Shortest interatomic distance and c/a ratio of crystals that contain titanium

This file holds shortest interatomic distance and c/a ratio for 8 crystals that contain titanium. The values come from r2SCAN calculations run in the unnamed plane-wave code.

```
crystal	structure	shortest distance (Å)	c/a
PbTiO3	P4mm	1.74	1.168
TiB2	P6/mmm	1.75	1.065
BaTiO3	P4mm	1.82	1.035
TiO2	anatase	1.93	2.537
TiO2	rutile	1.95	0.643
TiAl3	I4/mmm	2.70	2.239
Ti3Al	P6_3/mmc	2.81	0.806
TiAl	P4/mmm	2.81	1.443
```

In this table, the c/a ratio says little about the shortest interatomic distance. TiO2 (anatase) has the largest c/a ratio in the table, 2.537. TiO2 (rutile) has the smallest c/a ratio, 0.643.